The band gap, volume per atom, formation energy and density of crystals that contain sulfur

The table below lists the band gap, volume per atom, formation energy and density of 15 crystals that contain sulfur, all calculated with LDA in CP2K.

```
crystal        structure  band gap (eV)  volume per atom (Å³)  formation energy (eV/atom)  density (g/cm³)
ZrS2            fluorite           0.00                 19.30                     −1.5233             4.45
ScNi6TeC2S            Pm           0.00                 12.67                     −0.1457             6.92
Mg5TeS4             R-3m           0.00                 18.88                     −1.3261             3.32
Hg5Se2S3           I-4m2           0.00                 26.09                     −0.2421             8.00
Zn2SeS            P4/nmm           0.00                 16.71                     −0.5293             6.01
CoMoSe2S2             Cm           0.00                 17.22                     −0.5064             6.06
SnSO              P4/nmm           0.00                 15.25                     −0.7784             6.05
GaTlCu2S4            I-4           0.00                 19.54                     −0.5379             5.63
Mg2Zn2SiGeS8        C2/m           0.00                 18.61                     −0.7904             3.42
Ge2TeS                Cm           0.47                 22.46                     −0.1844             5.63
CdPbSeS             Pmm2           0.55                 30.25                     −0.3831             5.91
AlGa2In3Se3S3         Cm           0.63                 24.32                     −0.6078             4.80
YInAg2S4             I-4           1.25                 24.06                     −0.8811             4.73
MgCdS2              P3m1           1.71                 23.46                     −1.0542             3.55
Ga2TeS2           I4_1md           1.87                 24.33                     −0.6519             4.52
```

The band gap and the volume per atom tend to rise together: a larger band gap mostly goes with a larger volume per atom. One case running against this is Ge2TeS, whose band gap (0.47 eV) exceeds that of Hg5Se2S3 (0.00 eV) while its volume per atom (22.46 Å³) is smaller than that of Hg5Se2S3 (26.09 Å³). For the volume per atom, the extremes are CdPbSeS (30.25 Å³) and ScNi6TeC2S (12.67 Å³), the former being the largest and the latter the smallest. Keep in mind that LDA usually underestimates band gaps compared with measurement.